## Calculated density, elastic constant C33 and volume per atom for crystals that contain phosphorus

We calculate the density, elastic constant C33 and volume per atom of 18 crystals that contain phosphorus with SevenNet-l3i5 in SevenNet 0.13.0 and collect the values in the table below. Whether every one of these crystals can be made remains open, since calculations of this kind do not show it. Some exist only on paper.

```
crystal	density (g/cm³)	C33 (GPa)	volume per atom (Å³)
ZrCuP (P-62m)	6.8	243.84	15.2
BaPd2AsP (P4mm)	6.8	86.20	22.4
NbP (I4_1md)	6.4	252.98	16.1
Nb4Ni3P8 (P-4m2)	6.4	281.16	13.8
In3AuP2Te2 (P-4m2)	5.9	71.22	30.3
In2AsP (P-4m2)	5.0	81.74	28.0
GaInP2 (R3m)	4.3	122.36	23.6
Sr2Ti2P2OF2 (I4/mmm)	4.1	91.55	17.4
AlGa2In2P5 (R3m)	4.0	131.80	22.9
Zn2AlInP2S2 (R3m)	3.7	131.47	22.1
AlGaInP3 (P3m1)	3.7	137.58	22.5
Al3Ga2In2P7 (I-4m2)	3.5	105.69	22.4
Al2SbP (R3m)	3.4	103.08	25.2
MgSnP2 (P3m1)	3.3	104.58	25.8
Al8SbAs3P4 (R3m)	3.1	119.33	22.8
Al2PN (P3m1)	2.8	201.34	14.7
Al3P2N (I-4m2)	2.7	107.81	16.3
SrCa2P2 (P-3m1)	2.7	46.95	28.8
```

Nb4Ni3P8 has the highest elastic constant C33 in the table, 281.16 GPa, and SrCa2P2 the lowest, 46.95 GPa. A larger volume per atom tends to go with a lower elastic constant C33. GaInP2 breaks the pattern relative to Sr2Ti2P2OF2. Its volume per atom is larger (23.6 Å³ against 17.4 Å³), and still its elastic constant C33 is higher (122.36 GPa against 91.55 GPa). Compare NbP and Al3P2N: similar volumes per atom (16.1 Å³, 16.3 Å³), clearly different elastic constants C33 (252.98 GPa, 107.81 GPa).